### Calculated transverse speed of sound and shear modulus for crystals of two elements

In this experiment 9 crystals of two elements were calculated with PET-OMat-S in UPET, and their transverse speed of sound and shear modulus are set out below.

```
crystal    structure  transverse speed of sound (km/s)  shear modulus (GPa)
LiPb       CsCl type                              1.55                 18.7
PdP2            Pa-3                              3.67                 78.9
TaIr          P4/mmm                              2.28                 99.7
Sr3As2          Fdd2                              1.83                 12.2
BeS      zinc blende                              5.26                 65.0
CoCu3           C2/m                              2.59                 60.3
NbSi2         P6_222                              4.70                122.9
Ag2B            Pnnm                              1.41                 16.0
RuMo          P4/mmm                              3.05                103.0
```

The shear modulus and the transverse speed of sound broadly go together: crystals whose shear modulus is higher mostly have a higher transverse speed of sound. RuMo and BeS do not fit the pattern. With 103.0 GPa, RuMo has a higher shear modulus than BeS with 65.0 GPa, yet the transverse speed of sound of RuMo (3.05 km/s) is lower than that of BeS (5.26 km/s). Of the crystals in the table, NbSi2 has the highest shear modulus, at 122.9 GPa, and Sr3As2 the lowest, at 12.2 GPa.